Here are 16 germanium-doped crystals that contain arsenic. Their substitution energy and change in volume per atom were calculated with PET-OMat-S in UPET.

| crystal | crystal structure | defect | substitution energy (eV) | change in volume (%) |
|---|---|---|---|---|
| In5AsP4 | R3m | Ge-doped, cell of 30 atoms | 1.24 | 1.082 |
| Ga2InAs3 | Cmc2_1 | Ge-doped, cell of 24 atoms | 0.93 | 0.856 |
| Sr4As2O | I4/mmm | Ge-doped, cell of 35 atoms | 1.98 | 0.748 |
| LaAsO4 | I4_1/a | Ge-doped, cell of 24 atoms | 0.85 | 0.556 |
| Al3AsP2 | P3m1 | Ge-doped, cell of 24 atoms | 1.78 | 0.387 |
| Al3Sb2As | P3m1 | Ge-doped, cell of 24 atoms | 0.86 | 0.253 |
| RuSbAs | Pmn2_1 | Ge-doped, −1% biaxial strain in the (010) plane, cell of 24 atoms | 0.55 | 0.227 |
| Ga2In6As7P | Pm | Ge-doped, cell of 32 atoms | 1.10 | 0.090 |
| LiBeAs | P4/nmm | Ge-doped, cell of 24 atoms | 1.35 | -0.366 |
| Al3SbAs2 | Imm2 | Ge-doped, cell of 30 atoms | 0.69 | -1.272 |
| In4SbAsP2 | Cm | Ge-doped, cell of 32 atoms | 0.63 | -1.282 |
| Al2Ga2SbAs3 | Pmm2 | Ge-doped, cell of 32 atoms | 0.49 | -1.349 |
| Ga3In3Sb2As4 | P3m1 | Ge-doped, cell of 36 atoms | 0.31 | -1.437 |
| Al6Sb5As | Pm | Ge-doped, cell of 24 atoms | 0.60 | -1.596 |
| In3SbAs2 | P3m1 | Ge-doped, cell of 24 atoms | 0.61 | -1.889 |
| Al2In6AsN7 | Cm | Ge-doped, cell of 32 atoms | 0.35 | -1.892 |

Crystals with a higher substitution energy mostly have a larger change in volume per atom too. One exception is Ge-doped LiBeAs. Its substitution energy is higher than that of Ge-doped LaAsO4 (1.35 eV vs 0.85 eV), but its change in volume per atom is smaller (-0.366 % vs 0.556 %).